### Gap between filled and empty levels, outward shift of the neighbours and defect formation energy for a set of point defects in crystals that contain nitrogen

We calculated the gap between filled and empty levels, outward shift of the neighbours and defect formation energy of 6 point defects in crystals that contain nitrogen with r2SCAN, using the unnamed plane-wave code. The results are given in the table.

| crystal | crystal structure | defect | gap between filled and empty levels (eV) | mean outward shift of neighbours (Å) | defect formation energy (eV) |
|---|---|---|---|---|---|
| Al2GaInN4 | I-4 | In-on-Ga antisite, cell of 40 atoms | 2.5 | 0.16 | 1.21 |
| SiGe2Sn3N8 | Pm | Sn-on-Ge antisite (site 2 of 2), cell of 28 atoms | 1.4 | 0.14 | 1.27 |
| Si5GeN8 | Pm | N vacancy (site 3 of 8), cell of 27 atoms | 0.0 | -0.07 | 3.80 |
| Si2Ge3SnN8 | Pm | N vacancy (site 4 of 8), cell of 27 atoms | 0.0 | -0.09 | 4.24 |
| Sc3In2N5 | Immm | In-on-Sc antisite (site 2 of 2), cell of 30 atoms | 1.8 | 0.05 | 4.76 |
| ScAlN2 | Pna2_1 | N vacancy (site 2 of 2), cell of 31 atoms | 0.6 | 0.01 | 5.17 |

Averaged over the 3 crystals that contain germanium, the gap between filled and empty levels is 0.5 eV. The other crystals average 1.6 eV. The gap between filled and empty levels and the outward shift of the neighbours tend to rise together. Compare the In-on-Sc antisite in Sc3In2N5 and the Sn-on-Ge antisite in SiGe2Sn3N8. The gap between filled and empty levels is 1.8 eV for the In-on-Sc antisite in Sc3In2N5 and 1.4 eV for the Sn-on-Ge antisite in SiGe2Sn3N8. The outward shift of the neighbours of the In-on-Sc antisite in Sc3In2N5, 0.05 Å, is nevertheless smaller than that of the Sn-on-Ge antisite in SiGe2Sn3N8, 0.14 Å. The defects carry no charge. Their energies refer to atoms exchanged with the pure elements.